# Computed Young's modulus, maximum zone-centre phonon frequency without LO shift and Poisson's ratio for crystals that contain silver

I ran PET-OMAD-S calculations in UPET for 12 crystals that contain silver, and the table below gives the Young's modulus, maximum zone-centre phonon frequency without LO shift and Poisson's ratio that came out of them. The mean atomic mass is listed only for reference, since it follows from the formula rather than from the calculations.

| crystal | structure | Young's modulus (GPa) | max. phonon at Γ, no LO shift (cm⁻¹) | Poisson's ratio | mean atomic mass (u) |
|---|---|---|---|---|---|
| SrAg4SbAs | R3m | 35.33 | 160 | 0.4048 | 102.25 |
| Li2AgPb | F-43m | 41.66 | 302 | 0.3423 | 82.24 |
| GaAgSiSe4 | I-4 | 45.11 | 412 | 0.2879 | 74.51 |
| GaAgHg2S4 | Pmn2_1 | 49.12 | 337 | 0.3686 | 88.38 |
| AlCu2Ag | Pm | 87.81 | 314 | 0.3826 | 65.49 |
| Zr4CuAg | C2/m | 93.66 | 214 | 0.3528 | 89.39 |
| CdCu2Ag | P4/mmm | 99.97 | 196 | 0.3576 | 86.84 |
| In2CoAg3O6 | C2/m | 100.79 | 590 | 0.3734 | 59.01 |
| Ta2AgRu | I4/mmm | 121.91 | 207 | 0.4060 | 142.71 |
| Ag6RhIr | P-6m2 | 135.81 | 210 | 0.3469 | 117.79 |
| Cu2AgIr | P3m1 | 171.10 | 245 | 0.3445 | 106.80 |
| AgPt3 | Cu3Au type | 177.07 | 203 | 0.3654 | 173.28 |

Of all the crystals in the table, In2CoAg3O6 has the highest maximum zone-centre phonon frequency without LO shift, at 590 cm⁻¹, while SrAg4SbAs has the lowest, at 160 cm⁻¹. The maximum zone-centre phonon frequency without LO shift and the mean atomic mass broadly run against each other here, so that a higher maximum zone-centre phonon frequency without LO shift usually comes with a lower mean atomic mass. Not every pair fits, though. Cu2AgIr has a maximum zone-centre phonon frequency without LO shift of 245 cm⁻¹ and CdCu2Ag one of 196 cm⁻¹, so Cu2AgIr is the one with the higher maximum zone-centre phonon frequency without LO shift, and still its mean atomic mass of 106.80 u is higher than the 86.84 u of CdCu2Ag. The same happens with Ta2AgRu and SrAg4SbAs. At 207 cm⁻¹, Ta2AgRu has a higher maximum zone-centre phonon frequency without LO shift than SrAg4SbAs (160 cm⁻¹), but its mean atomic mass (142.71 u) is still higher than that of SrAg4SbAs (102.25 u). Calculations of this kind don't show whether all of these crystals can actually be made, and some of them exist only on paper.